Listed here are 10 crystals that contain tungsten and their electron mean free path at 300 K, volume per atom and c-axis phonon-limited resistivity at 300 K, each value calculated by the unnamed code with r2SCAN.

```
crystal   structure  electron mean free path at 300 K (nm)  volume per atom (Å³)  c-axis phonon-limited resistivity at 300 K (μΩ cm)
V2W3C5        P-6m2                                      3                 9.972                                               545.6
Ta2W3C5       P-6m2                                      4                10.810                                               155.7
ZrAlWC        P-6m2                                      2                14.969                                               145.9
W2P3          P-6m2                                      7                15.653                                               132.4
WMo3N4        P-3m1                                      5                10.031                                                64.9
TaWSi4       P4/mmm                                     16                13.925                                                37.9
Ti3WC4       I4/mmm                                      5                10.103                                                35.2
Ti2WSi2      P4/mbm                                      8                14.664                                                34.2
Ta3W2        I4/mmm                                      7                17.036                                                14.2
Ir3Ru3W2      P-6m2                                     15                14.211                                                10.8
```

The electron mean free path at 300 K of TaWSi4, 16 nm, is the longest in the table. That of ZrAlWC, 2 nm, is the shortest. Electron mean free path at 300 K tends to be shorter where c-axis phonon-limited resistivity at 300 K is higher. TaWSi4 and Ta3W2 go against this: TaWSi4 has the higher c-axis phonon-limited resistivity at 300 K (37.9 μΩ cm against 14.2 μΩ cm) but the longer electron mean free path at 300 K (16 nm against 7 nm). Crystals that contain carbon (4 of them) average 4 nm in electron mean free path at 300 K. The others average 10 nm.